## Computed gap between filled and empty levels and maximum atomic spin moment for point defects in crystals that contain iodine

For 7 point defects in crystals that contain iodine we calculated the gap between filled and empty levels and maximum atomic spin moment with HSEsol, using VASP 6.6.1. The results are collected in the table below. Structural relaxation was done separately, with PBEsol, ahead of the calculations reported here.

| crystal | crystal structure | defect | gap between filled and empty levels (eV) | max. spin moment of an atom (μB) |
|---|---|---|---|---|
| GaCuI4 | I-4 | Ni-doped, cell of 30 atoms | 2.41 | 0.90 |
| Rb2IBrO6 | R3m | 16.7% N | 2.05 | 0.58 |
| Cs4IClF2 | P4/m | Se-doped, cell of 32 atoms | 1.24 | 0.51 |
| BaIF | P4/nmm | 25% O | 0.86 | 0.64 |
| BaSrPI | R3m | Ba vacancy, cell of 27 atoms | 0.71 | 0.23 |
| Sb2S2IBr | – | 25% Se, sheet | 0.23 | 0.20 |
| Cd2PI | P3m1 | P vacancy, cell of 35 atoms | 0.00 | 0.04 |

The table shows a positive tendency between gap between filled and empty levels and maximum atomic spin moment. A larger gap between filled and empty levels mostly comes with a larger maximum atomic spin moment. A counterexample: Rb2IBrO6 with 16.7% N (gap between filled and empty levels 2.05 eV, maximum atomic spin moment 0.58 μB) and BaIF with 25% O (gap between filled and empty levels 0.86 eV, maximum atomic spin moment 0.64 μB). The gap between filled and empty levels of Rb2IBrO6 with 16.7% N is larger, yet its maximum atomic spin moment is smaller.